For 14 crystals with the Heusler structure, the shear modulus, lattice parameter a and Poisson's ratio were calculated with PET-OMat-S. The calculations were done in UPET 0.3.1. The table shows the results.

| crystal | shear modulus (GPa) | a (Å) | Poisson's ratio |
|---|---|---|---|
| TiBeCo2 | 102 | 5.583 | 0.27 |
| VFeRu2 | 97 | 5.991 | 0.30 |
| Al2NiRu | 84 | 5.890 | 0.30 |
| AlGaCo2 | 78 | 5.730 | 0.30 |
| TaNbMo2 | 57 | 6.466 | 0.38 |
| AlCo2Ru | 57 | 5.842 | 0.36 |
| Mn2CrSn | 45 | 6.066 | 0.09 |
| Al2NiRh | 38 | 5.909 | 0.40 |
| ZnNi2Ge | 34 | 5.811 | 0.39 |
| ScInPd2 | 32 | 6.587 | 0.38 |
| Mn2FeSn | 30 | 6.152 | 0.40 |
| In2CoCu | 26 | 6.361 | 0.38 |
| MnNi2Sb | 24 | 6.051 | 0.41 |
| Li2InPb | 15 | 6.953 | 0.28 |

- The shear modulus ranges from 15 GPa for Li2InPb to 102 GPa for TiBeCo2.
- Crystals with a higher shear modulus tend to have a smaller lattice parameter a. This is a general trend and not a strict rule.
- Comparing VFeRu2 and ZnNi2Ge shows an exception. The shear modulus is higher for VFeRu2 (97 GPa) than for ZnNi2Ge (34 GPa). The lattice parameter a, however, is larger for VFeRu2 (5.991 Å) than for ZnNi2Ge (5.811 Å).